Crystals that contain caesium, band gaps

For 15 crystals that contain caesium I ran r2SCAN calculations in GPAW to get the band gaps. The values are in the table. All geometries come from an earlier relaxation with PBEsol. The mean atomic mass is not a result of the calculations. It follows from the formula.

```
crystal,band gap (eV),mean atomic mass (u)
Cs2HgSe2 (Pbam),2.30,125
Cs2NaAlCl6 (Fm-3m),4.94,53
Cs2YAgBr6 (P4/mmm),0.46,94
Cs2HgTe2 (Pbam),2.17,144
Cs2GeSnBr3Cl3 (Pmmm),0.15,80
CsLiTa2O6 (Fm-3m),2.56,60
CsBr2Cl (P4/mmm),2.05,82
Cs2NaYCl6 (Fm-3m),5.68,59
CsPbF3 (cubic perovskite),3.06,79
Cs4SnS4 (P-43m),2.90,87
Cs2NaScF6 (Fm-3m),7.78,45
Cs2SnCl6 (Fm-3m),3.15,66
CsSbF6 (R-3),6.19,46
Cs2SnPbCl6 (P4/mmm),1.37,80
CsPbBrCl2 (P4/mmm),1.92,98
```

Where the mean atomic mass is higher, the band gap is usually smaller. The rule is not strict. Compare Cs2HgSe2 and Cs2GeSnBr3Cl3. The mean atomic mass of Cs2HgSe2 is higher (125 u against 80 u), and still its band gap is larger (2.30 eV against 0.15 eV). The band gap runs from 0.15 eV for Cs2GeSnBr3Cl3 up to 7.78 eV for Cs2NaScF6.